**Computed band gaps for a set of crystals of three elements**

We calculated the band gaps of 10 crystals of three elements with PBE+SOC, using VASP, and collect the results in the table below. All calculations were performed on structures that had previously been relaxed with PBEsol. Unlike the other columns, the mean atomic mass does not result from the calculations and is obtained from the formula alone.

```
crystal,structure,mean atomic mass (u),band gap (eV)
Zn3CuSn2,Pmm2,83,0.00
Al4Pt3Ir,Pm,111,0.00
Hf3MoN4,P-6m2,86,0.00
InCuAu,half-Heusler,125,0.00
Si2GeC,R3m,35,0.00
Si3Ge4Sn,P-43m,62,0.15
YGaN2,P-4m2,47,0.45
BaSnO3,cubic perovskite,61,0.85
InBN2,Pmn2_1,38,1.13
GaAlN2,P-4m2,31,2.84
```

For the 4 crystals that contain nitrogen, we obtain a mean band gap of 1.10 eV, while the rest average 0.17 eV. For the majority of entries, a crystal whose mean atomic mass is higher than that of another has a smaller band gap. Comparing Si3Ge4Sn and Si2GeC shows a deviation from this behaviour, since Si3Ge4Sn combines a higher mean atomic mass (62 u against 35 u) with a band gap that is larger (0.15 eV against 0.00 eV).